The table below lists the density, degree of spin polarisation near the Fermi level and volume per atom of 6 crystals of three elements, calculated with PBEsol in GPAW 26.7.0.

```json
[
  {"crystal": "Zn2CrFe", "structure": "P4/mmm", "density (g/cm³)": 7.8, "degree of spin polarisation (%)": 30.3, "volume per atom (Å³)": 12.8},
  {"crystal": "Cr3ReSi4", "structure": "R3", "density (g/cm³)": 7.7, "degree of spin polarisation (%)": 3.1, "volume per atom (Å³)": 12.3},
  {"crystal": "Fe5Co3Pd2", "structure": "P4/mmm", "density (g/cm³)": 9.2, "degree of spin polarisation (%)": 64.2, "volume per atom (Å³)": 12.0},
  {"crystal": "ScFeS3", "structure": "cubic perovskite", "density (g/cm³)": 3.8, "degree of spin polarisation (%)": 68.6, "volume per atom (Å³)": 17.3},
  {"crystal": "TiVN2", "structure": "P-3m1", "density (g/cm³)": 5.8, "degree of spin polarisation (%)": 1.9, "volume per atom (Å³)": 9.1},
  {"crystal": "MnFeCo6", "structure": "P4/mmm", "density (g/cm³)": 9.3, "degree of spin polarisation (%)": 2.4, "volume per atom (Å³)": 10.4}
]
```

The volume per atom ranges from 9.1 Å³ for TiVN2 to 17.3 Å³ for ScFeS3. A higher degree of spin polarisation near the Fermi level generally goes together with a larger volume per atom in this table. The tendency does not hold for Fe5Co3Pd2 and Zn2CrFe. Although the degree of spin polarisation near the Fermi level of Fe5Co3Pd2 is higher (64.2 %, compared with 30.3 %), its volume per atom of 12.0 Å³ is smaller than the 12.8 Å³ of Zn2CrFe.